## Surface energy and mean nearest-neighbour distance for a set of films with (110) faces

For 15 films with (110) faces, the surface energy and mean nearest-neighbour distance were calculated in LAMMPS 22 Jul 2025 at the MEAM level and are listed below.

| crystal | crystal structure | film | surface energy (J/m²) | mean nearest-neighbour distance (Å) |
|---|---|---|---|---|
| Li(110) | fcc | 10.7 Å | 0.4 | 3.0393 |
| NiCu(110) | P4/mmm | 14.0 Å | 1.6 | 2.4965 |
| Pd(110) | fcc | 9.6 Å | 1.7 | 2.6745 |
| AlN(110) | zinc blende | 18.6 Å | 1.8 | 1.8826 |
| MnNi2(110) | I4/mmm | 7.5 Å | 1.8 | 2.4620 |
| AlPt(110) | CsCl type | 8.7 Å | 1.9 | 2.6296 |
| Co3Pd(110) | Pmmm | 4.1 Å | 2.0 | 2.4381 |
| CuPt(110) | P4/mmm | 3.9 Å | 2.0 | 2.6025 |
| Ni(110) | fcc | 14.7 Å | 2.0 | 2.4616 |
| FePd(110) | P4/mmm | 11.5 Å | 2.1 | 2.6309 |
| AlFe3(110) | Fm-3m | 6.0 Å | 2.1 | 2.4702 |
| Pt(110) | fcc | 7.0 Å | 2.1 | 2.6331 |
| Fe5Co2(110) | C2/m | 3.8 Å | 2.3 | 2.4167 |
| Mo(110) | bcc | 4.5 Å | 2.8 | 2.7250 |
| W(110) | bcc | 11.2 Å | 3.4 | 2.6962 |

There is no evident trend linking surface energy to mean nearest-neighbour distance in the data below. Similar mean nearest-neighbour distance does not guarantee similar surface energy: Pd(110) (2.6745 Å, 1.7 J/m²) and W(110) (2.6962 Å, 3.4 J/m²) are a case in point. At the top of the mean nearest-neighbour distance range sits Li(110) with 3.0393 Å. At the bottom is AlN(110) with 1.8826 Å.